Calculated mean nearest-neighbour distance, work function, density of states near the Fermi level and surface energy of films with (111) faces

For a first look at films with (111) faces, the table shows the mean nearest-neighbour distance, work function, density of states near the Fermi level and surface energy of 12 of them, as calculated with PBE in VASP.

```
crystal     crystal structure    film  mean nearest-neighbour distance (Å)  work function (eV)  DOS within 0.2 eV of the Fermi level (states/eV per atom)  surface energy (J/m²)
NiSi2(111)           fluorite  12.6 Å                                2.336                4.59                                                       0.32                    1.0
MgCd3(111)         Cu3Au type  10.3 Å                                3.143                3.92                                                       0.45                    0.4
Al2Pd(111)       antifluorite   6.9 Å                                2.512                4.21                                                       0.46                    1.1
Al(111)                   fcc  11.7 Å                                2.855                4.10                                                       0.47                    0.8
Ni3Si(111)         Cu3Au type  10.1 Å                                2.457                4.96                                                       0.96                    1.9
PdSe2(111)               Pa-3   3.6 Å                                2.382                5.10                                                       0.99                    0.6
LiPd3(111)         Cu3Au type   4.5 Å                                2.711                4.75                                                       1.11                    1.2
La3Sn(111)         Cu3Au type   5.8 Å                                3.324                2.99                                                       1.12                    0.7
Fe(111)                   bcc   8.2 Å                                2.385                3.85                                                       1.12                    2.7
Co(111)                   fcc  10.2 Å                                2.447                5.00                                                       1.15                    2.1
Mo(111)                   bcc   5.5 Å                                2.526                3.98                                                       1.29                    3.1
Ru(111)                   fcc   4.4 Å                                2.535                5.02                                                       1.45                    2.2
```

There is a tendency here: a higher density of states near the Fermi level usually goes along with a higher surface energy. Here is one case that does not fit: the density of states near the Fermi level is 1.12 states/eV per atom for La3Sn(111) and 0.96 states/eV per atom for Ni3Si(111), while the surface energy is 0.7 J/m² for La3Sn(111) and 1.9 J/m² for Ni3Si(111), so La3Sn(111) has the lower surface energy of the two. We find the same kind of exception for PdSe2(111) and NiSi2(111). With 0.99 states/eV per atom, PdSe2(111) has the higher density of states near the Fermi level, while NiSi2(111) has 0.32 states/eV per atom. The surface energy of PdSe2(111), however, is lower: 0.6 J/m² against 1.0 J/m² for NiSi2(111). The density of states near the Fermi level is almost equal for LiPd3(111) (1.11 states/eV per atom) and Fe(111) (1.12 states/eV per atom). Their surface energy, however, differs clearly, with 1.2 J/m² for LiPd3(111) and 2.7 J/m² for Fe(111).